The table below gives the Debye temperature and density of 16 crystals of space group P4/mmm that contain mercury, calculated with PBEsol in VASP. Of the quantities tabulated, only the mean atomic mass is obtained from the formula rather than calculated.

| crystal | elastic Debye temperature (K) | density (g/cm³) | mean atomic mass (u) |
|---|---|---|---|
| HgPd | 208.24 | 14.94 | 154 |
| NiCu2Hg | 309.52 | 12.15 | 97 |
| CdHgS2 | 236.06 | 7.79 | 94 |
| CaHgF4 | 290.12 | 6.34 | 53 |
| Y2CdHg | 210.80 | 8.21 | 123 |
| HgCdSe2 | 208.13 | 8.63 | 118 |
| HgPbS2 | 201.55 | 8.53 | 118 |
| Hg2Pd | 174.16 | 12.91 | 169 |
| Hg2Ir | 222.79 | 15.53 | 198 |
| Mg5HgO6 | 544.39 | 5.48 | 35 |
| HgPt | 189.81 | 19.03 | 198 |
| Hg2Pt | 173.50 | 15.06 | 199 |
| HgCdTe2 | 178.30 | 8.70 | 142 |
| MgHgTe2 | 196.42 | 7.48 | 120 |
| HgPbSe2 | 174.25 | 9.17 | 141 |
| Hg4TeSe2S | 168.09 | 9.86 | 140 |

Crystals with a higher mean atomic mass tend, on the whole, to have a lower Debye temperature. One departure from the trend involves Hg2Ir and Hg4TeSe2S. The mean atomic mass is 198 u for Hg2Ir and 140 u for Hg4TeSe2S, whereas the Debye temperature is 222.79 K and 168.09 K respectively, so the Debye temperature of Hg2Ir is higher despite its higher mean atomic mass. The highest Debye temperature in the table belongs to Mg5HgO6 (544.39 K). The lowest Debye temperature belongs to Hg4TeSe2S (168.09 K).